Table of mean nearest-neighbour distance and density for crystals of space group Fm-3m

Using UPET 0.3.1 at the PET-OMAD-S level, we calculated the mean nearest-neighbour distance and density of 14 crystals of space group Fm-3m. The results are tabulated below. The mean atomic mass in the table is not a calculated result but follows directly from the chemical formula.

| crystal | mean atomic mass (u) | mean nearest-neighbour distance (Å) | density (g/cm³) |
|---|---|---|---|
| Cs2TeI6 | 128.3 | 3.19 | 4.9 |
| Rb2TlSbCl6 | 71.0 | 2.93 | 3.4 |
| Sr2YSbO6 | 48.2 | 2.19 | 5.6 |
| Ca2LiOsO6 | 37.3 | 2.04 | 5.6 |
| Rb2SbCl6 | 56.2 | 2.75 | 3.2 |
| Sr2CuWO6 | 51.9 | 2.10 | 7.0 |
| K3Ba | 63.7 | 4.50 | 1.5 |
| Cs2TeBr6 | 97.0 | 2.97 | 4.5 |
| Au3Sn | 177.4 | 2.89 | 15.8 |
| K2TeBr6 | 76.1 | 2.94 | 3.8 |
| Li3Hg | 55.4 | 2.79 | 5.5 |
| AlCu3 | 54.4 | 2.50 | 7.5 |
| Rb2TeBr6 | 86.4 | 2.95 | 4.2 |
| Sr2CuWSe6 | 89.6 | 2.65 | 6.2 |

Of the crystals listed, K3Ba has the largest mean nearest-neighbour distance (4.50 Å) and Ca2LiOsO6 the smallest (2.04 Å). The mean atomic mass and the mean nearest-neighbour distance broadly move together: crystals with a higher mean atomic mass mostly show a larger mean nearest-neighbour distance. The tendency does not hold for Au3Sn and K3Ba. The mean atomic mass is 177.4 u for Au3Sn and 63.7 u for K3Ba, while the mean nearest-neighbour distance is 2.89 Å and 4.50 Å respectively, so the mean nearest-neighbour distance of Au3Sn is smaller. In the series K2TeBr6 2.94 Å, Rb2TeBr6 2.95 Å, Cs2TeBr6 2.97 Å, where only one element changes down a group, the mean nearest-neighbour distance rises at every step.